The minimum direct gap, ionisation energy and electron affinity of films with (11-20) faces that contain phosphorus

Calculations with r2SCAN in the unnamed plane-wave code gave the minimum direct gap, ionisation energy and electron affinity of 13 films with (11-20) faces that contain phosphorus, which are collected in the table below. The crystal structures had been relaxed with PBEsol before these calculations were made.

| crystal | crystal structure | film | minimum direct gap (eV) | ionisation energy (eV) | electron affinity (eV) |
|---|---|---|---|---|---|
| In4As2PN(11-20) | R3m | 10.2 Å | 0.6 | 5.2 | 4.6 |
| AlIn4Sb2P3(11-20) | R3m | 6.4 Å | 0.7 | 5.2 | 4.6 |
| AlInSbP(11-20) | R3m | 10.5 Å | 1.0 | 4.9 | 4.3 |
| In2TlP3(11-20) | P3m1 | 8.4 Å | 1.2 | 5.3 | 4.1 |
| In5As3P2(11-20) | R3m | 8.5 Å | 1.4 | 5.3 | 3.9 |
| Ga3SbAsP(11-20) | P3m1 | 8.1 Å | 1.5 | 5.1 | 4.0 |
| Ga4SbAsP2(11-20) | R3m | 8.0 Å | 1.6 | 5.2 | 4.0 |
| AlGa4P2N3(11-20) | R3m | 6.8 Å | 1.6 | 5.5 | 3.8 |
| Ga5AsP4(11-20) | R3m | 7.8 Å | 1.9 | 5.5 | 4.1 |
| Al2GaInP4(11-20) | R3m | 7.9 Å | 1.9 | 5.8 | 4.1 |
| In2AsP(11-20) | R3m | 4.2 Å | 2.0 | 5.4 | 3.5 |
| Al4SbP3(11-20) | R3m | 4.0 Å | 2.3 | 5.9 | 3.7 |
| Al2InAsP2(11-20) | P3m1 | 4.0 Å | 2.5 | 5.9 | 3.6 |

The largest minimum direct gap in the table was that of Al2InAsP2(11-20) (2.5 eV), and the smallest was that of In4As2PN(11-20) (0.6 eV). The table showed a tendency for the minimum direct gap to be larger in crystals where the ionisation energy was higher. One exception was In2TlP3(11-20), whose ionisation energy of 5.3 eV was higher than the 5.2 eV of Ga4SbAsP2(11-20), while its minimum direct gap, 1.2 eV, was smaller than that of Ga4SbAsP2(11-20), 1.6 eV.